### Crystals of space group P2_1/c: maximum atomic spin moment, formation energy and volume per atom

Listed below are 12 crystals of space group P2_1/c with their maximum atomic spin moment, formation energy and volume per atom, as calculated with PBE+U in VASP 6.6.1. Mean atomic masses were taken from the composition given by each formula and were not part of the calculated results.

```
crystal      max. spin moment of an atom (μB)  mean atomic mass (u)  formation energy (eV/atom)  volume per atom (Å³)
Rb2K2Mn2O5                               3.98                  39.9                      -1.720                 19.22
Eu2BBrO3                                 6.73                  63.2                      -3.072                 18.53
GdNiSi                                   6.92                  81.3                      -0.754                 18.07
Na2TlFeF6                                4.42                  42.0                      -2.697                 15.73
Na2CoF4                                  2.77                  25.8                      -2.667                 15.48
LiVF6                                    0.00                  21.5                      -2.989                 13.85
Fe2NiAs2O8                               3.75                  34.5                      -1.660                 12.71
V3AgO2F6                                 1.95                  33.9                      -2.668                 12.70
Cr2CoAs2O10                              2.75                  31.5                      -1.745                 12.43
La2FeCoO6                                4.17                  48.9                      -2.745                 12.29
Cd2CoWO6                                 2.74                  56.4                      -1.713                 11.99
GdVO3                                    6.84                  51.2                      -3.241                 11.96
```

The crystals with the higher mean atomic mass generally also had the larger maximum atomic spin moment. The tendency did not hold for Cd2CoWO6 and Rb2K2Mn2O5. With a higher mean atomic mass (56.4 u against 39.9 u), Cd2CoWO6 nevertheless had the smaller maximum atomic spin moment of the two (2.74 μB against 3.98 μB). Taken separately, the 4 crystals that contain fluorine averaged 2.29 μB in maximum atomic spin moment, while the others averaged 4.74 μB. The maximum atomic spin moment ranged from 0.00 μB for LiVF6 to 6.92 μB for GdNiSi. Calculations of this kind did not show whether all of these crystals can be made, and some of them exist only on paper.